All values of maximum shift of a host atom and defect formation energy in the table refer to 10 point defects in crystals that contain indium and were computed with UPET 0.3.1 at the PET-MAD-S 1.6+D3(BJ) level.

| crystal | crystal structure | defect | max. shift of a host atom (Å) | defect formation energy (eV) |
|---|---|---|---|---|
| Ga2In4As3P3 | Cm | Ga-on-As antisite (next to 3 Ga and 1 In), cell of 24 atoms | 0.08 | 1.985 |
| Ga3In2As5 | R3m | In-on-Ga antisite (site 1 of 3), cell of 30 atoms | 0.15 | 0.087 |
| Al2Ga3InN6 | P3m1 | Al-on-Ga antisite (site 1 of 3), cell of 36 atoms | 0.05 | -1.883 |
| AlGaIn2Sb4 | Pm | Al vacancy, cell of 31 atoms | 0.46 | 2.445 |
| AlIn6As7 | Cm | As vacancy (site 2 of 7), cell of 27 atoms | 0.50 | 2.578 |
| InCu7O4 | C2/m | Cu vacancy (site 2 of 4), cell of 23 atoms | 0.07 | 0.346 |
| InSe | R3m | In vacancy (site 2 of 2), cell of 27 atoms | 1.33 | 2.312 |
| GaInS2 | R3m | In-on-Ga antisite, cell of 28 atoms | 0.16 | -0.013 |
| Y9Sc2InN12 | C2/m | Sc-on-Y antisite (site 3 of 4), cell of 24 atoms | 0.07 | -0.095 |
| In2TeSe | P3m1 | Se vacancy (site 1 of 2), cell of 31 atoms | 0.23 | 3.073 |

The defect formation energy ranges from -1.883 eV for the Al-on-Ga antisite in Al2Ga3InN6 to 3.073 eV for the Se vacancy in In2TeSe. In general, a larger maximum shift of a host atom goes along with a higher defect formation energy in this set. For the In vacancy in InSe and the Se vacancy in In2TeSe the tendency does not hold. With 1.33 Å, the maximum shift of a host atom of the In vacancy in InSe is larger than the 0.23 Å of the Se vacancy in In2TeSe, yet its defect formation energy, 2.312 eV, is lower than 3.073 eV. A further exception concerns the In-on-Ga antisite in GaInS2 and the Ga-on-As antisite in Ga2In4As3P3: although the In-on-Ga antisite in GaInS2 has the larger maximum shift of a host atom (0.16 Å against 0.08 Å), its defect formation energy of -0.013 eV is lower than the 1.985 eV found for the Ga-on-As antisite in Ga2In4As3P3.

All defects are neutral, and their energies refer to atoms exchanged with the pure elements.